Summary of volume per atom, density and density of states near the Fermi level for crystals of space group P-6m2 that contain bismuth

This table holds calculated volume per atom, density and density of states near the Fermi level for 10 crystals of space group P-6m2 that contain bismuth, obtained with PBE in Quantum ESPRESSO. The mean atomic mass followed directly from the chemical formula.

| crystal | volume per atom (Å³) | density (g/cm³) | DOS within 0.2 eV of the Fermi level (states/eV per atom) | mean atomic mass (u) |
|---|---|---|---|---|
| InCu3AgBi | 18.518 | 9.300 | 0.3 | 103.72 |
| InAgAu3Bi | 21.384 | 13.234 | 0.4 | 170.43 |
| Ag2BiSb | 25.335 | 8.954 | 0.4 | 136.62 |
| Pd2BiSb | 22.301 | 10.119 | 0.5 | 135.90 |
| Mn2BiSb | 21.833 | 8.378 | 0.5 | 110.15 |
| Mg2Bi | 26.506 | 5.379 | 0.5 | 85.86 |
| InNi3AgBi | 16.541 | 10.168 | 0.6 | 101.29 |
| Ni2BiSb | 18.814 | 9.888 | 0.6 | 112.03 |
| Cr6GaBi | 13.948 | 8.790 | 1.1 | 73.83 |
| Sc6BiSb | 23.074 | 5.402 | 1.4 | 75.06 |

On the whole, the density of states near the Fermi level fell as the mean atomic mass rose, though not in every case. A counterexample was Pd2BiSb compared with InCu3AgBi. Its mean atomic mass of 135.90 u exceeded the 103.72 u of InCu3AgBi, but its density of states near the Fermi level of 0.5 states/eV per atom was higher than the 0.3 states/eV per atom of InCu3AgBi. Ni2BiSb and Mg2Bi likewise departed from the tendency. With 112.03 u, Ni2BiSb had a higher mean atomic mass than Mg2Bi, which had 85.86 u, but the density of states near the Fermi level of Ni2BiSb (0.6 states/eV per atom) was higher than that of Mg2Bi (0.5 states/eV per atom). Across the table, the 4 crystals that contain silver had a mean density of states near the Fermi level of 0.4 states/eV per atom, and the others one of 0.8 states/eV per atom.